The following minimum direct gap and effective hole mass values were obtained from CP2K calculations with PBE. The set comprised 9 single layers.

| crystal | minimum direct gap (eV) | hole mass (mₑ) |
|---|---|---|
| In4Se3S | 1.49 | 4.2 |
| Ge5SnO6 | 2.88 | 2.1 |
| Zr2Se3S | 1.01 | 0.2 |
| SnPb5O6 | 2.46 | 6.1 |
| InBi2SbS6 | 1.34 | 0.9 |
| BiSbSe3 | 1.08 | 0.6 |
| Zr2SeS3 | 0.89 | 0.2 |
| InBi2SbSe6 | 1.14 | 0.7 |
| InBi2SbTe6 | 0.89 | 0.6 |

A larger effective hole mass mostly went together with a larger minimum direct gap. Against the tendency, InBi2SbTe6 shows a larger effective hole mass than Zr2Se3S (0.6 mₑ vs. 0.2 mₑ), while its minimum direct gap is smaller (0.89 eV vs. 1.01 eV). The mean effective hole mass was 0.7 mₑ among the 4 crystals that contain antimony and 2.6 mₑ among the rest.